**Comparing minimum direct gaps across crystals of two elements**

Here we have calculated the minimum direct gaps for 10 crystals of two elements, using LAK as the method and VASP as the program, and collected the results in a table. The geometry of each crystal was taken from a previous relaxation, which used LDA as its method. We should keep in mind that the mean atomic mass is fixed by the formula and is therefore not a calculated result.

<table>
<tr><th>crystal</th><th>structure</th><th>mean atomic mass (u)</th><th>minimum direct gap (eV)</th></tr>
<tr><td>Ta2O5</td><td>Cm</td><td>63.13</td><td>3.9</td></tr>
<tr><td>ZrO2</td><td>Pca2_1</td><td>41.07</td><td>4.7</td></tr>
<tr><td>CaH2</td><td>rutile</td><td>14.03</td><td>3.3</td></tr>
<tr><td>AlAs</td><td>wurtzite</td><td>50.95</td><td>2.7</td></tr>
<tr><td>HgH2</td><td>rutile</td><td>67.54</td><td>3.0</td></tr>
<tr><td>K3Sb</td><td>Fm-3m</td><td>59.76</td><td>1.9</td></tr>
<tr><td>SrH2</td><td>rutile</td><td>29.88</td><td>2.8</td></tr>
<tr><td>MgH2</td><td>rutile</td><td>8.77</td><td>5.6</td></tr>
<tr><td>HfO2</td><td>Pca2_1</td><td>70.16</td><td>5.5</td></tr>
<tr><td>Li3Sb</td><td>P6_3/mmc</td><td>35.65</td><td>2.5</td></tr>
</table>

Knowing the minimum direct gap of a crystal in this table does not tell us much about its mean atomic mass, since the two show no clear relation here. Among the crystals listed, 3 contain oxygen. Their minimum direct gap averages 4.7 eV, compared with 3.1 eV for the others. If we follow one element down its group while keeping everything else fixed, as in MgH2 5.6 eV, CaH2 3.3 eV, SrH2 2.8 eV, the minimum direct gap goes down at each step.